**Results for crystals of space group P3m1: elastic constant C44, minimum optical phonon frequency and mean nearest-neighbour distance**

This table contains elastic constant C44, minimum optical phonon frequency and mean nearest-neighbour distance of 7 crystals of space group P3m1. The values come from vdW-DF-C09 calculations run in SIESTA 5.4.2.

```
crystal     C44 (GPa)  min. optical phonon at Γ (cm⁻¹)  mean nearest-neighbour distance (Å)
Ge3Te2Se         43.0                             67.6                               2.8219
GaBP2            62.1                            111.0                               2.0955
Zn2TeSe          20.2                             45.6                               2.4945
Ga2InSbAs2       23.8                             27.8                               2.5681
MgSnN2           41.6                            118.5                               2.0680
Ge3C             48.4                             77.4                               2.1450
InBN2            53.4                            181.7                               1.7167
```

InBN2 has the highest minimum optical phonon frequency, at 181.7 cm⁻¹. Ga2InSbAs2 has the lowest, at 27.8 cm⁻¹. Mean nearest-neighbour distance and minimum optical phonon frequency tend to move in opposite directions here. Crystals with a larger mean nearest-neighbour distance mostly show a lower minimum optical phonon frequency. Compared with Zn2TeSe, Ge3Te2Se has a larger mean nearest-neighbour distance (2.8219 Å against 2.4945 Å) but a higher minimum optical phonon frequency (67.6 cm⁻¹ against 45.6 cm⁻¹), contrary to the tendency.